Here you find 9 tellurium vacancies in crystals that contain tellurium with their maximum shift of a host atom and defect formation energy, each calculated with SevenNet-l3i5 in SevenNet 0.13.0.

```
crystal      crystal structure                                                      defect  max. shift of a host atom (Å)  defect formation energy (eV)
ScSbTe2Se                    –          Te vacancy (next to 3 Sc), sheet, cell of 34 atoms                          0.383                         1.075
Sn3Te2Se                 P-3m1                                Te vacancy, cell of 23 atoms                          0.206                         1.641
Ge2TeS                      Cm                                Te vacancy, cell of 35 atoms                          0.759                         1.665
NbWTe4                       –  Te vacancy (next to 1 Nb and 2 W), sheet, cell of 35 atoms                          0.676                         1.848
Cd3TeSeS                  P3m1                  Te vacancy (site 2 of 2), cell of 35 atoms                          0.753                         2.112
Mg3TeC                   Pm-3m                                Te vacancy, cell of 39 atoms                          0.031                         2.588
Zn3TeSeS                  P3m1                                Te vacancy, cell of 23 atoms                          0.772                         2.599
Zn3Cd2Te2S3                R3m                  Te vacancy (site 2 of 2), cell of 29 atoms                          1.329                         2.729
TeO2                  P4_12_12                                Te vacancy, cell of 23 atoms                          1.053                         4.966
```

You can see a tendency for the maximum shift of a host atom to be larger where the defect formation energy is higher. Compare the Te vacancy in Mg3TeC and the Te vacancy in Ge2TeS: the defect formation energy is 2.588 eV for the Te vacancy in Mg3TeC and 1.665 eV for the Te vacancy in Ge2TeS, while the maximum shift of a host atom is 0.031 Å and 0.759 Å. So the Te vacancy in Mg3TeC has the higher defect formation energy but a smaller maximum shift of a host atom. The defect formation energy is highest for the Te vacancy in TeO2, at 4.966 eV, and lowest for the Te vacancy in ScSbTe2Se, at 1.075 eV.

For the defect energies, we use neutral defects and exchange atoms with the pure elements.